# Distance to the site's neighbours and change in volume per atom across a set of aluminium-doped crystals that contain germanium

Using GPAW with PBE, the distance to the site's neighbours and change in volume per atom were calculated for 14 aluminium-doped crystals that contain germanium, and the results are gathered in the table.

| crystal | crystal structure | defect | mean distance to neighbours (Å) | change in volume (%) |
|---|---|---|---|---|
| VGe3 | Pm-3n | Al-doped, cell of 32 atoms | 2.938 | −0.402 |
| CoGe | P2_13 | Al-doped, cell of 32 atoms | 2.659 | −0.332 |
| Co4Si3Ge | R3 | Al-doped, cell of 32 atoms | 2.621 | 2.168 |
| Ge5Sn3 | R3 | Al-doped, cell of 32 atoms | 2.593 | 0.817 |
| SiGe5 | I-4m2 | Al-doped, cell of 30 atoms | 2.497 | 0.786 |
| Ge | diamond | Al-doped, cell of 32 atoms | 2.491 | 0.156 |
| SiGe4 | R-3m | Al-doped, cell of 30 atoms | 2.475 | 0.196 |
| SiGe | Cm | Al-doped, cell of 32 atoms | 2.468 | 0.612 |
| SiGe3 | Cm | Al-doped, cell of 24 atoms | 2.461 | 0.526 |
| Si13Ge | R3m | Al-doped, cell of 42 atoms | 2.445 | 0.619 |
| SiGe5C2 | P-42m | Al-doped, cell of 32 atoms | 2.404 | 0.029 |
| Si2Ge2C | R3m | Al-doped, cell of 30 atoms | 2.398 | −0.531 |
| Si2GeC | R3m | Al-doped, cell of 28 atoms | 2.150 | 0.745 |
| SiGe3O8 | Cmmm | Al-doped, cell of 24 atoms | 1.910 | −0.408 |

Within this table, the distance to the site's neighbours and the change in volume per atom show no clear relation to each other. The distance to the site's neighbours spans from 1.910 Å for Al-doped SiGe3O8 up to 2.938 Å for Al-doped VGe3.

The mean distance to the site's neighbours is 2.383 Å among the 10 crystals that contain silicon and 2.670 Å among the rest. A close match in distance to the site's neighbours does not guarantee a similar change in volume per atom. For Al-doped CoGe and Al-doped Co4Si3Ge, the distance to the site's neighbours is 2.659 Å and 2.621 Å, while the change in volume per atom is −0.332 % and 2.168 %.